## Calculated defect formation energy and maximum shift of a host atom of point defects in crystals that contain carbon

We calculated the defect formation energy and maximum shift of a host atom of 17 point defects in crystals that contain carbon with PBEsol as implemented in VASP 6.6.1, and the values are collected in the table.

| crystal | crystal structure | defect | defect formation energy (eV) | max. shift of a host atom (Å) |
|---|---|---|---|---|
| Sc2BC2 | I4/mmm | He interstitial, cell of 26 atoms | 1.96 | 0.2 |
| NbSi2C3 | P3m1 | Si-on-Nb antisite, cell of 24 atoms | −0.52 | 0.2 |
| TaC | NiAs type | O interstitial, cell of 37 atoms | −0.15 | 0.4 |
| Zr3HfCN3 | R3m | Hf-on-Zr antisite (site 3 of 3), cell of 32 atoms | −0.12 | 0.0 |
| Hf4C3N | Pm-3m | O interstitial, cell of 33 atoms | 0.65 | 0.3 |
| Ta2VC3 | I4/mmm | Ta vacancy, cell of 29 atoms | 4.97 | 0.2 |
| Nb2CN | P-3m1 | N interstitial, cell of 37 atoms | 3.47 | 0.6 |
| TaNbCN | P3m1 | C-on-N antisite, cell of 36 atoms | 1.48 | 0.9 |
| TaAl2C2 | P6_3/mmc | B interstitial, cell of 41 atoms | 1.68 | 0.2 |
| ZrTiInC | P-6m2 | Ti interstitial, cell of 33 atoms | 4.00 | 1.9 |
| Ti2Ta2C3 | R3m | C vacancy (site 2 of 3), cell of 27 atoms | 1.67 | 0.1 |
| ZrHf3C2N2 | I4/mmm | Hf vacancy (next to 2 C and 4 N), cell of 31 atoms | 5.26 | 0.1 |
| NbC | I4/mmm | N interstitial, +1.6% biaxial strain in the (001) plane, cell of 33 atoms | 2.94 | 0.2 |
| HfC | rock salt | C interstitial, cell of 33 atoms | 3.90 | 0.3 |
| Ta2Nb4C3 | C2/m | Ta-on-Nb antisite (site 1 of 2), cell of 27 atoms | −0.15 | 0.0 |
| SiC | P6_3mc | C-on-Si antisite (site 2 of 3), cell of 48 atoms | 3.22 | 0.2 |
| Si3C | P-4m2 | Si-on-C antisite, cell of 32 atoms | −0.79 | 0.3 |

Of the crystals in the table, the Hf vacancy in ZrHf3C2N2 had the highest defect formation energy (5.26 eV) and the Si-on-C antisite in Si3C the lowest defect formation energy (−0.79 eV). A comparison of the defect formation energy with the maximum shift of a host atom revealed no systematic connection for these crystals. All defects were neutral, and their energies refer to atoms exchanged with the pure elements.